Band gap, formation energy and elastic constant C33 in a set of crystals of space group P4/mmm that contain oxygen

We calculated the band gap, formation energy and elastic constant C33 of 8 crystals of space group P4/mmm that contain oxygen with PBE, using VASP. The table shows the results.

```json
[
  {"crystal": "Ba2ZnHgO4", "band gap (eV)": 0.00, "formation energy (eV/atom)": -1.774, "C33 (GPa)": 81},
  {"crystal": "TiPbSO2", "band gap (eV)": 0.26, "formation energy (eV/atom)": -1.732, "C33 (GPa)": 161},
  {"crystal": "NbAlPb2O6", "band gap (eV)": 0.93, "formation energy (eV/atom)": -2.150, "C33 (GPa)": 260},
  {"crystal": "KHf2BiO6", "band gap (eV)": 2.12, "formation energy (eV/atom)": -2.638, "C33 (GPa)": 347},
  {"crystal": "Ca2TaAlO6", "band gap (eV)": 1.72, "formation energy (eV/atom)": -3.003, "C33 (GPa)": 294},
  {"crystal": "Sr2ZrNbO6", "band gap (eV)": 0.00, "formation energy (eV/atom)": -3.049, "C33 (GPa)": 320},
  {"crystal": "TiPbSeO2", "band gap (eV)": 0.00, "formation energy (eV/atom)": -1.599, "C33 (GPa)": 142},
  {"crystal": "TiPbTeO2", "band gap (eV)": 0.00, "formation energy (eV/atom)": -1.276, "C33 (GPa)": 126}
]
```

Crystals with a higher elastic constant C33 mostly have a lower formation energy. The tendency does not hold for TiPbSeO2 and Ba2ZnHgO4. Although the elastic constant C33 of TiPbSeO2 is higher (142 GPa against 81 GPa), its formation energy is higher (-1.599 eV/atom against -1.774 eV/atom).